The defect formation energy and maximum gap near the Fermi level of 9 point defects in crystals that contain selenium were calculated with rVV10 in Quantum ESPRESSO and are listed below.

| crystal | crystal structure | defect | defect formation energy (eV) | max. gap near the Fermi level (eV) |
|---|---|---|---|---|
| Sn2SeS | Pmn2_1 | S-on-Se antisite, cell of 32 atoms | -0.26 | 0.793 |
| GeSnSe2 | Pmc2_1 | Ge-on-Sn antisite, cell of 32 atoms | 0.42 | 0.684 |
| GeSb2Te2Se2 | – | Sb-on-Ge antisite, sheet, cell of 28 atoms | 0.13 | 0.644 |
| Ge4TeSe2S | Pm | Ge vacancy (next to 2 Se and 1 Te), cell of 31 atoms | 1.13 | 0.579 |
| Ge8Te3Se3S2 | Pm | Te interstitial, cell of 33 atoms | 2.00 | 0.509 |
| Ge3SnSe2S2 | Pm | Ge-on-Se antisite (site 1 of 3), cell of 32 atoms | 2.21 | 0.461 |
| Ge4TeSeS2 | Pm | Ge-on-Se antisite, cell of 32 atoms | 2.07 | 0.314 |
| WMoTe2Se2 | P-6m2 | Se vacancy, cell of 23 atoms | 3.46 | 0.248 |
| WTeSe | P6_3mc | Cu interstitial, cell of 25 atoms | 1.82 | 0.218 |

Crystals with a larger maximum gap near the Fermi level mostly have a lower defect formation energy. The Ge-on-Se antisite in Ge3SnSe2S2 and the Cu interstitial in WTeSe go against this. The Ge-on-Se antisite in Ge3SnSe2S2 has the larger maximum gap near the Fermi level (0.461 eV against 0.218 eV), yet its defect formation energy is higher: 2.21 eV against 1.82 eV. The S-on-Se antisite in Sn2SeS has the largest maximum gap near the Fermi level in the table, 0.793 eV, and the Cu interstitial in WTeSe the smallest, 0.218 eV.

Defect energies are given for neutral defects, with atoms exchanged with the pure elements.